# Substitution energy and distance to the site's neighbours of scandium-doped crystals

Calculated substitution energy and distance to the site's neighbours for 13 scandium-doped crystals follow. Method: PBEsol, program: unnamed code.

| crystal | crystal structure | defect | substitution energy (eV) | mean distance to neighbours (Å) |
|---|---|---|---|---|
| Zr2HfGeO8 | Pm | Sc-doped, cell of 24 atoms | 2.69 | 2.05 |
| La2Ti2O7 | Cmc2_1 | Sc-doped, cell of 44 atoms | 1.89 | 2.04 |
| Sr3V2O8 | R-3m | Sc-doped, cell of 52 atoms | 1.67 | 2.19 |
| TiVC2 | P4/mmm | Sc-doped, cell of 32 atoms | 1.20 | 2.15 |
| CaWO4 | I4_1/a | Sc-doped, cell of 48 atoms | 1.08 | 2.25 |
| ZrSO | P4/nmm | Sc-doped, cell of 24 atoms | 0.93 | 2.15 |
| YTaO4 | P2/c | Sc-doped, cell of 24 atoms | 0.89 | 2.31 |
| YB4 | P4/mbm | Sc-doped, cell of 40 atoms | 0.76 | 2.78 |
| WSi2 | I4/mmm | Sc-doped, cell of 27 atoms | 0.54 | 2.66 |
| TiTaSi2Ge2 | C2 | Sc-doped, cell of 36 atoms | -0.35 | 2.90 |
| Zr2HfTaS8 | – | Sc-doped, sheet, cell of 24 atoms | -0.39 | 2.55 |
| InSb | zinc blende | Sc-doped, cell of 32 atoms | -0.43 | 2.82 |
| GaAs | wurtzite | Sc-doped, cell of 48 atoms | -0.55 | 2.58 |

A larger distance to the site's neighbours generally goes with a lower substitution energy, though not in every case. The tendency does not hold for Sc-doped YB4 and Sc-doped Zr2HfTaS8. Despite a larger distance to the site's neighbours (2.78 Å against 2.55 Å), Sc-doped YB4 has a higher substitution energy, 0.76 eV against -0.39 eV.

The 6 crystals that contain oxygen have a mean substitution energy of 1.52 eV. The others average 0.11 eV. Of all entries, Sc-doped Zr2HfGeO8 shows the highest substitution energy (2.69 eV) and Sc-doped GaAs the lowest (-0.55 eV).

Defects here carry no charge. Energies are given for atoms exchanged with the pure elements.